We report the minimum direct gap, electron affinity and surface energy of 10 films with (11-20) faces. All values were obtained from PBEsol calculations performed with VASP.

| crystal | crystal structure | film | minimum direct gap (eV) | electron affinity (eV) | surface energy (J/m²) |
|---|---|---|---|---|---|
| In3SbAsP(11-20) | P3m1 | 6.5 Å | 0.56 | 4.6 | 0.52 |
| HgSe(11-20) | wurtzite | 6.5 Å | 1.06 | 4.5 | 0.18 |
| ZnHgSe2(11-20) | R3m | 8.3 Å | 1.07 | 4.5 | 0.23 |
| Al4AsP3(11-20) | R3m | 7.8 Å | 1.44 | 4.5 | 0.92 |
| Al4GaSb4P(11-20) | R3m | 8.5 Å | 1.06 | 4.2 | 0.58 |
| Al2GaIn2P5(11-20) | R3m | 8.0 Å | 1.59 | 4.2 | 0.77 |
| GaInP2(11-20) | R3m | 7.9 Å | 0.98 | 4.1 | 0.72 |
| AlInAs2(11-20) | R3m | 8.3 Å | 1.32 | 4.1 | 0.62 |
| ScGaN2(11-20) | R3m | 6.6 Å | 1.86 | 2.6 | 1.48 |
| Y2ScAlN4(11-20) | R3m | 6.5 Å | 1.32 | 2.0 | 1.98 |

The surface energy ranges from 0.18 J/m² for HgSe(11-20) to 1.98 J/m² for Y2ScAlN4(11-20). Crystals with a larger electron affinity tend to have a lower surface energy.

A counterexample is given by Al4AsP3(11-20) and AlInAs2(11-20). With an electron affinity of 4.5 eV, Al4AsP3(11-20) exceeds AlInAs2(11-20) (4.1 eV) in this respect, but its surface energy, 0.92 J/m², is higher than the 0.62 J/m² found for AlInAs2(11-20). Similarly, In3SbAsP(11-20) and HgSe(11-20) depart from the trend: although the electron affinity of In3SbAsP(11-20) is larger (4.6 eV compared with 4.5 eV), its surface energy is higher (0.52 J/m² versus 0.18 J/m²).